**Computed surface energy and mean nearest-neighbour distance of films that contain carbon**

We calculated the surface energy and mean nearest-neighbour distance of 10 films that contain carbon with PBEsol in GPAW 26.7.0, and the table collects the results.

| crystal | crystal structure | film | surface energy (J/m²) | mean nearest-neighbour distance (Å) |
|---|---|---|---|---|
| GePb3C2(11-20) | P3m1 | 3.9 Å | 0.4 | 2.1444 |
| Si3C(11-20) | P3m1 | 11.8 Å | 0.6 | 2.0007 |
| Si2Ge2SnC(100) | I-4m2 | 3.7 Å | 0.6 | 2.1589 |
| Ca2Y2As2C(11-20) | P-6m2 | 8.3 Å | 0.8 | 2.5624 |
| Al6SeC3S2(10-10) | P31m | 10.4 Å | 1.1 | 2.0158 |
| Si3Ge2C(100) | Imm2 | 7.2 Å | 1.2 | 2.0282 |
| Si3GeC2(100) | C2 | 9.9 Å | 1.5 | 1.9526 |
| NbGaC2(11-20) | P-3m1 | 7.0 Å | 1.9 | 2.0040 |
| TiC(110) | zinc blende | 8.3 Å | 2.1 | 1.9825 |
| V2C(11-20) | CdI2 type | 5.7 Å | 3.8 | 1.9645 |

- The highest surface energy belongs to V2C(11-20), at 3.8 J/m². The lowest belongs to GePb3C2(11-20), at 0.4 J/m².
- A higher surface energy tends to go with a smaller mean nearest-neighbour distance in this table.
- Si3Ge2C(100) and Si3C(11-20) go against this tendency: Si3Ge2C(100) has the higher surface energy (1.2 J/m² against 0.6 J/m²), yet its mean nearest-neighbour distance, 2.0282 Å, is larger than that of Si3C(11-20), 2.0007 Å.